### Point defects in crystals that contain zinc: defect formation energy and maximum gap near the Fermi level

Here are 11 point defects in crystals that contain zinc together with their defect formation energy and maximum gap near the Fermi level. These values are calculated, not measured: the method is PBEsol, and the program is GPAW 26.7.0.

| crystal | crystal structure | defect | defect formation energy (eV) | max. gap near the Fermi level (eV) |
|---|---|---|---|---|
| Mg2ZnCdO4 | P3m1 | Cd vacancy, cell of 31 atoms | 4.88 | 1.208 |
| CdZnS2 | R3m | S vacancy (next to 1 Cd and 3 Zn), cell of 27 atoms | 3.40 | 1.708 |
| ZnCo2S4 | spinel | S vacancy, cell of 27 atoms | 2.51 | 0.251 |
| Ca2ZnN2 | I4/mmm | Zn-on-Ca antisite, cell of 25 atoms | 3.00 | 0.671 |
| ZnCd6S7 | Cm | S interstitial, cell of 29 atoms | 1.40 | 0.681 |
| Zn2CdSeS2 | I-4m2 | Cd vacancy, cell of 29 atoms | 3.63 | 1.407 |
| MgZnO2 | Ima2 | O vacancy (next to 1 Mg and 3 Zn), cell of 31 atoms | 4.28 | 1.423 |
| ZnAl2O4 | spinel | H interstitial, cell of 29 atoms | 2.79 | 1.334 |
| ZnSiN2 | P3m1 | Zn vacancy, −0.75% biaxial strain in the (0001) plane, cell of 35 atoms | 3.13 | 0.979 |
| HgZnTe2 | R3m | Zn vacancy, +2.4% biaxial strain in the (0001) plane, cell of 27 atoms | 2.03 | 0.216 |
| Zn5CdS6 | P3m1 | S vacancy (site 2 of 6), cell of 47 atoms | 3.75 | 1.417 |

Comparing the columns, crystals with a higher defect formation energy mostly have a larger maximum gap near the Fermi level as well. Compare the Cd vacancy in Mg2ZnCdO4 and the S vacancy in CdZnS2. The Cd vacancy in Mg2ZnCdO4 has the higher defect formation energy, 4.88 eV against 3.40 eV. But its maximum gap near the Fermi level, 1.208 eV, is smaller than the 1.708 eV of the S vacancy in CdZnS2. The largest maximum gap near the Fermi level in the table belongs to the S vacancy in CdZnS2 (1.708 eV). The smallest belongs to the Zn vacancy in HgZnTe2 (0.216 eV). Each defect is neutral, and any atom added or removed is exchanged with its pure element.